Calculated Debye temperature, Poisson's ratio and Young's modulus for crystals that contain strontium

The table below lists the Debye temperature, Poisson's ratio and Young's modulus of 8 crystals that contain strontium, calculated with MACE-MPA-0 in MACE 0.3.16.

```
crystal     structure  elastic Debye temperature (K)  Poisson's ratio  Young's modulus (GPa)
SrH2             Pnma                          344.1           0.2386                  53.96
Sr2HfTiO6        P4mm                          505.3           0.2494                 203.34
BaSrZrTiO6       Pmm2                          498.9           0.2602                 181.07
Na5Sr2As3      I4/mmm                          236.7           0.2657                  36.39
Sr2HfSnO6        C2/m                          475.1           0.2712                 205.85
Sr2ZrNbO6        P4/m                          514.0           0.2804                 193.03
BaSrRu2O6        Amm2                          438.9           0.3069                 167.07
SrLiIn3P4       P-43m                          212.7           0.3804                  38.37
```

Sr2HfSnO6 came out with the highest Young's modulus, 205.85 GPa. At the other end, Na5Sr2As3 gave 36.39 GPa. In most cases, the crystals with the higher Young's modulus also showed the higher Debye temperature.

Against the tendency, Sr2HfSnO6 shows a higher Young's modulus than Sr2ZrNbO6 (205.85 GPa vs. 193.03 GPa), while its Debye temperature is lower (475.1 K vs. 514.0 K). Of the entries, 5 contain oxygen. Their mean Young's modulus was 190.07 GPa, against 42.91 GPa for the others.